## Calculated values of density of states near the Fermi level, change in volume per atom, distance to the site's neighbours and substitution energy for aluminium-doped crystals

The density of states near the Fermi level, change in volume per atom, distance to the site's neighbours and substitution energy of 12 aluminium-doped crystals are listed in the table below. All values were calculated with r2SCAN in the unnamed plane-wave code.

| crystal | crystal structure | defect | DOS within 0.4 eV of the Fermi level (states/eV per atom) | change in volume (%) | mean distance to neighbours (Å) | substitution energy (eV) |
|---|---|---|---|---|---|---|
| Ti5Si3 | P6_3/mcm | Al-doped, cell of 48 atoms | 0.639 | 0.5 | 2.743 | 1.36 |
| Mg2Pd3Si | R-3m | Al-doped, cell of 24 atoms | 0.268 | 0.8 | 2.495 | 0.03 |
| Hf2Ge | I4/mcm | Al-doped, cell of 24 atoms | 0.447 | 0.6 | 2.795 | 0.98 |
| PtTe2 | CdI2 type | Al-doped, cell of 27 atoms | 0.300 | 3.3 | 2.748 | 0.12 |
| WN | WC type | Al-doped, cell of 36 atoms | 0.472 | -0.7 | 2.128 | -1.99 |
| ThRhSi3 | I4mm | Al-doped, cell of 25 atoms | 0.340 | 0.6 | 2.528 | -0.25 |
| Si3Sn | R-3m | Al-doped, cell of 32 atoms | 0.082 | -1.3 | 2.435 | -0.13 |
| NbSiAs | P4/nmm | Al-doped, cell of 24 atoms | 0.247 | -0.1 | 2.828 | 0.89 |
| Mo3Si5Ge | Fmm2 | Al-doped, cell of 27 atoms | 0.204 | 0.6 | 2.656 | 0.04 |
| CoNi2Si6 | Immm | Al-doped, cell of 36 atoms | 0.150 | 0.6 | 2.381 | -0.43 |
| ScAgGe | P-62m | Al-doped, cell of 54 atoms | 0.229 | 0.1 | 2.720 | 0.27 |
| SrPt3P | P4/nmm | Al-doped, cell of 30 atoms | 0.371 | 0.4 | 2.540 | 0.11 |

- Crystals with a larger distance to the site's neighbours tend to have a higher substitution energy as well.
- One deviation is seen for Al-doped NbSiAs compared with Al-doped Ti5Si3: the distance to the site's neighbours is larger for Al-doped NbSiAs (2.828 Å) than for Al-doped Ti5Si3 (2.743 Å), whereas the substitution energy of Al-doped NbSiAs (0.89 eV) is lower than that of Al-doped Ti5Si3 (1.36 eV).
- The highest substitution energy in the table is found for Al-doped Ti5Si3 (1.36 eV), and the lowest substitution energy for Al-doped WN (-1.99 eV).

Only neutral defects are considered, with energies referred to the pure elements as the source and sink of atoms.